Calculations with CHGNet 0.3.0 in the chgnet package gave the mean nearest-neighbour distance, maximum zone-centre phonon frequency without LO shift and density of 9 crystals of two elements, which are listed in the table.

```json
[
  {"crystal": "GdZn", "structure": "CsCl type", "mean nearest-neighbour distance (Å)": 3.1330, "max. phonon at Γ, no LO shift (cm⁻¹)": 94.5, "density (g/cm³)": 7.808},
  {"crystal": "SiC", "structure": "NiAs type", "mean nearest-neighbour distance (Å)": 2.0345, "max. phonon at Γ, no LO shift (cm⁻¹)": 632.3, "density (g/cm³)": 3.957},
  {"crystal": "CdTe", "structure": "wurtzite", "mean nearest-neighbour distance (Å)": 2.8739, "max. phonon at Γ, no LO shift (cm⁻¹)": 104.7, "density (g/cm³)": 5.450},
  {"crystal": "VH2", "structure": "fluorite", "mean nearest-neighbour distance (Å)": 1.8159, "max. phonon at Γ, no LO shift (cm⁻¹)": 943.8, "density (g/cm³)": 4.769},
  {"crystal": "Mg2Ni", "structure": "antifluorite", "mean nearest-neighbour distance (Å)": 2.6542, "max. phonon at Γ, no LO shift (cm⁻¹)": 234.0, "density (g/cm³)": 3.095},
  {"crystal": "TiF2", "structure": "fluorite", "mean nearest-neighbour distance (Å)": 2.2472, "max. phonon at Γ, no LO shift (cm⁻¹)": 222.7, "density (g/cm³)": 4.080},
  {"crystal": "LiPt2", "structure": "cubic Laves", "mean nearest-neighbour distance (Å)": 2.7858, "max. phonon at Γ, no LO shift (cm⁻¹)": 231.2, "density (g/cm³)": 12.754},
  {"crystal": "Nb2O5", "structure": "Pmmn", "mean nearest-neighbour distance (Å)": 1.8864, "max. phonon at Γ, no LO shift (cm⁻¹)": 864.8, "density (g/cm³)": 4.313},
  {"crystal": "YIn3", "structure": "Cu3Au type", "mean nearest-neighbour distance (Å)": 3.2891, "max. phonon at Γ, no LO shift (cm⁻¹)": 70.2, "density (g/cm³)": 7.150}
]
```

Crystals with a higher maximum zone-centre phonon frequency without LO shift mostly had a smaller mean nearest-neighbour distance. Mg2Ni and TiF2 went against this tendency. Mg2Ni had the higher maximum zone-centre phonon frequency without LO shift (234.0 cm⁻¹ against 222.7 cm⁻¹), yet its mean nearest-neighbour distance (2.6542 Å) was larger than that of TiF2 (2.2472 Å). VH2 had the highest maximum zone-centre phonon frequency without LO shift, at 943.8 cm⁻¹, and YIn3 the lowest, at 70.2 cm⁻¹.